# Calculated change in volume per atom and maximum gap near the Fermi level of point defects in crystals that contain indium

This table collects calculated change in volume per atom and maximum gap near the Fermi level for 10 point defects in crystals that contain indium. The calculations were carried out in VASP with PBEsol.

| crystal | crystal structure | defect | change in volume (%) | max. gap near the Fermi level (eV) |
|---|---|---|---|---|
| TiInF4 | P-43m | Pb-doped, cell of 24 atoms | 13.972 | 2.15 |
| InSb | zinc blende | 25% Gd | 5.775 | 0.43 |
| Sc4InN5 | R-3m | 6.67% Si | 4.377 | 0.36 |
| GaIn4P5 | Imm2 | 10% Se | 2.682 | 0.49 |
| ScIn3O6 | R3 | 16.7% Cd | 1.076 | 1.87 |
| Al2GaInN4 | P-42m | 12.5% Zn | 0.838 | 1.65 |
| AlIn4P5 | R3m | 5% Ge | 0.652 | 0.76 |
| AlGaInN3 | P3m1 | 5.56% C | 0.574 | 0.81 |
| AlInP2 | R3m | Si-doped, cell of 28 atoms | -0.719 | 1.11 |
| Cs2InAgCl6 | Fm-3m | Ge-doped, cell of 40 atoms | -1.260 | 1.10 |

The change in volume per atom and the maximum gap near the Fermi level do not appear to be related in any obvious way here. Of the crystals in the table, Pb-doped TiInF4 has the largest change in volume per atom (13.972 %) and Ge-doped Cs2InAgCl6 has the smallest change in volume per atom (-1.260 %). If the table is split into the 4 crystals that contain aluminium and the remainder, the mean change in volume per atom is 0.336 % for the first group and 4.437 % for the second.